# Calculated maximum zone-centre phonon frequency without LO shift, formation energy and minimum optical phonon frequency for crystals of space group Cmcm

The numbers below are calculated, not measured. They give maximum zone-centre phonon frequency without LO shift, formation energy and minimum optical phonon frequency for 16 crystals of space group Cmcm, from PBE runs in GPAW 26.7.0. I didn't calculate the mean atomic mass. It's taken from the formula of each crystal.

| crystal | max. phonon at Γ, no LO shift (cm⁻¹) | formation energy (eV/atom) | mean atomic mass (u) | min. optical phonon at Γ (cm⁻¹) |
|---|---|---|---|---|
| YAl2N3 | 758 | −1.047 | 30.8 | −262 |
| Li2AgBi | 345 | −0.344 | 82.7 | 20 |
| Na2PdAs2 | 277 | −0.438 | 60.4 | 24 |
| K2CuSb | 233 | −0.330 | 65.9 | 24 |
| Li2AgSb | 355 | −0.423 | 60.9 | 30 |
| Cs2PdAs2 | 279 | −0.525 | 104.4 | 30 |
| Ge3Pb | 245 | 0.143 | 106.3 | 30 |
| CuAgS | 306 | −0.115 | 67.8 | 40 |
| Ge3Sn | 252 | 0.032 | 84.1 | 44 |
| K2AgSb | 184 | −0.419 | 77.0 | 54 |
| K2LiSb | 440 | −0.487 | 51.7 | 58 |
| BaSi | 322 | −0.434 | 82.7 | 74 |
| SrSi | 334 | −0.466 | 57.9 | 107 |
| CaSi | 368 | −0.537 | 34.1 | 144 |
| YSi | 334 | −0.870 | 58.5 | 147 |
| MoSiGe | 359 | −0.296 | 65.6 | 151 |

For maximum zone-centre phonon frequency without LO shift, YAl2N3 is at the top with 758 cm⁻¹. K2AgSb is at the bottom with 184 cm⁻¹. Crystals with a higher mean atomic mass mostly have a lower maximum zone-centre phonon frequency without LO shift. It's a tendency, not a rule.

Na2PdAs2 and Li2AgBi are a counterexample. With 82.7 u against 60.4 u, Li2AgBi has the higher mean atomic mass. But its maximum zone-centre phonon frequency without LO shift is higher: 345 cm⁻¹, against 277 cm⁻¹ for Na2PdAs2. Cs2PdAs2 does not follow the tendency either, compared with K2CuSb. Its mean atomic mass is higher, at 104.4 u against 65.9 u. Its maximum zone-centre phonon frequency without LO shift is higher, though, at 279 cm⁻¹ against 233 cm⁻¹. In the phonon table, a negative frequency stands for an imaginary one. It means the structure is not stable in this form.